Crystals with the bcc structure: density, mean nearest-neighbour distance and Poisson's ratio

The table below lists the density, mean nearest-neighbour distance and Poisson's ratio of 8 crystals with the bcc structure. All values were calculated with PBE in the unnamed plane-wave code.

| crystal | density (g/cm³) | mean nearest-neighbour distance (Å) | Poisson's ratio |
|---|---|---|---|
| Mn | 8.361 | 2.4201 | 0.39 |
| Fe | 8.160 | 2.4531 | 0.30 |
| Cr | 7.478 | 2.4662 | 0.29 |
| Mo | 10.083 | 2.7380 | 0.30 |
| W | 18.913 | 2.7575 | 0.29 |
| Ta | 16.443 | 2.8739 | 0.34 |
| Sr | 2.704 | 4.1191 | 0.28 |
| Ba | 3.608 | 4.3462 | 0.23 |

A higher Poisson's ratio usually goes together with a smaller mean nearest-neighbour distance in this table. The tendency does not hold for Ta and Cr: Ta has the higher Poisson's ratio, 0.34 against 0.29, but a larger mean nearest-neighbour distance, 2.8739 Å against 2.4662 Å. The mean nearest-neighbour distance ranges from 2.4201 Å for Mn to 4.3462 Å for Ba.